Listed below are 7 crystals of space group P6_3/mmc, each with its transverse speed of sound, elastic constant C12 and mean nearest-neighbour distance as calculated with LDA in GPAW.

```
crystal  transverse speed of sound (km/s)  C12 (GPa)  mean nearest-neighbour distance (Å)
BaLiBi                              1.989         14                                3.097
Li3As                               3.585         22                                2.497
BaAgAs                              2.267         42                                2.877
SrAgAs                              2.438         58                                2.801
NaAuSe                              1.281        104                                2.743
KNbO2                               4.318        117                                2.228
TaBeSi                              3.648        121                                2.280
```

At the top of the range in mean nearest-neighbour distance stands BaLiBi with 3.097 Å, while KNbO2, with 2.228 Å, sits at the bottom. Crystals with a larger mean nearest-neighbour distance mostly have a lower transverse speed of sound. For BaAgAs, the mean nearest-neighbour distance of 2.877 Å exceeds the 2.743 Å of NaAuSe, yet its transverse speed of sound is higher, 2.267 km/s against 1.281 km/s, contrary to the trend.